Calculated net spin moment per atom and volume per atom for crystals of space group Pmn2_1

We calculated the net spin moment per atom and volume per atom for 7 crystals of space group Pmn2_1, using r2SCAN in VASP, and collected the results in the table that follows.

| crystal | net moment per atom (μB) | volume per atom (Å³) |
|---|---|---|
| CrHO2 | 0.750 | 7.8 |
| MnNF | 0.000 | 10.0 |
| TaVO4 | 0.333 | 11.2 |
| LaTi2AlO6 | 0.200 | 11.3 |
| VWO5 | 0.143 | 12.9 |
| MnCu2SiS4 | 0.625 | 18.4 |
| MnCu2GeS4 | 0.625 | 19.0 |

Knowing the net spin moment per atom of a crystal here doesn't tell you much about its volume per atom, since the two aren't related in any obvious way.